Calculated net spin moment per atom and density of states near the Fermi level for crystals of space group Im-3m

I ran PBEsol calculations in SIESTA for 8 crystals of space group Im-3m. The table gives their net spin moment per atom and density of states near the Fermi level.

| crystal | net moment per atom (μB) | DOS within 0.2 eV of the Fermi level (states/eV per atom) |
|---|---|---|
| Cu3Ru5 | 0.382 | 1.5 |
| CoRu7 | 0.414 | 1.9 |
| Ni7Ru | 0.532 | 1.8 |
| Co7Ru | 1.695 | 1.5 |
| Fe5Pt3 | 1.969 | 1.3 |
| Fe7Ru | 2.146 | 0.9 |
| Fe7Co | 2.251 | 0.8 |
| Fe5Co3 | 2.292 | 0.4 |

For net spin moment per atom, Fe5Co3 is at the top with 2.292 μB. Cu3Ru5 is at the bottom with 0.382 μB. Crystals with a higher density of states near the Fermi level mostly have a smaller net spin moment per atom. It is a tendency, not a strict rule.

Ni7Ru and Cu3Ru5 go against this. Ni7Ru has the higher density of states near the Fermi level, 1.8 states/eV per atom against 1.5 states/eV per atom. Yet its net spin moment per atom is larger, 0.532 μB against 0.382 μB. For the 4 crystals that contain iron, I get a mean net spin moment per atom of 2.164 μB. The remaining ones give 0.756 μB.